Elastic constant C13 and Young's modulus of crystals that contain cobalt

Here are elastic constant C13 and Young's modulus for 9 crystals that contain cobalt. Every value was calculated with HSE06, using the unnamed plane-wave code.

| crystal | structure | C13 (GPa) | Young's modulus (GPa) |
|---|---|---|---|
| Ti3Co4Pt | R-3m | 142.02 | 216.8 |
| Ti3Co4Cu | R-3m | 128.29 | 177.2 |
| ZrCo2Si2 | I4/mmm | 123.46 | 334.8 |
| NbAl5Co4 | P4/mmm | 119.54 | 325.0 |
| In4CoPd | P4/mmm | 69.07 | 95.1 |
| CoPtF6 | R-3 | 30.70 | 60.7 |
| CoPtH6 | R-3 | 30.60 | 76.2 |
| CoPtCl6 | R-3 | 29.08 | 55.1 |
| CoPtBr6 | R-3 | 26.16 | 45.7 |

Of all entries, Ti3Co4Pt shows the highest elastic constant C13, 142.02 GPa, and CoPtBr6 the lowest, 26.16 GPa. Crystals with a higher Young's modulus mostly have a higher elastic constant C13 as well, though not in every case.

An exception shows up with ZrCo2Si2, whose Young's modulus of 334.8 GPa is higher than that of Ti3Co4Pt (216.8 GPa). Its elastic constant C13, 123.46 GPa, is nonetheless lower than the 142.02 GPa of Ti3Co4Pt. Splitting the table, the 5 crystals that contain platinum average 51.71 GPa in elastic constant C13, and the others 110.09 GPa. Each heavier member of the group gives a smaller value of elastic constant C13: CoPtF6 30.70 GPa, CoPtCl6 29.08 GPa, CoPtBr6 26.16 GPa.